**Table of band gap and shear modulus for crystals with the half-Heusler structure that contain silicon**

We calculated the band gap and shear modulus of 8 crystals with the half-Heusler structure that contain silicon with PBEsol, using Quantum ESPRESSO, and list them in the following table.

```json
[
  {"crystal": "CoNiSi", "band gap (eV)": 0.00, "shear modulus (GPa)": 20},
  {"crystal": "TiPdSi", "band gap (eV)": 0.82, "shear modulus (GPa)": 63},
  {"crystal": "TiPtSi", "band gap (eV)": 0.90, "shear modulus (GPa)": 74},
  {"crystal": "TaNiSi", "band gap (eV)": 0.00, "shear modulus (GPa)": 79},
  {"crystal": "RuWSi", "band gap (eV)": 0.00, "shear modulus (GPa)": 86},
  {"crystal": "PtIrSi", "band gap (eV)": 0.00, "shear modulus (GPa)": 98},
  {"crystal": "TiNiSi", "band gap (eV)": 0.78, "shear modulus (GPa)": 101},
  {"crystal": "VCoSi", "band gap (eV)": 0.54, "shear modulus (GPa)": 113}
]
```

Down the group, the band gap values climb without interruption: TiNiSi 0.78 eV, TiPdSi 0.82 eV, TiPtSi 0.90 eV. Within these crystals, the band gap gives little guide to the shear modulus.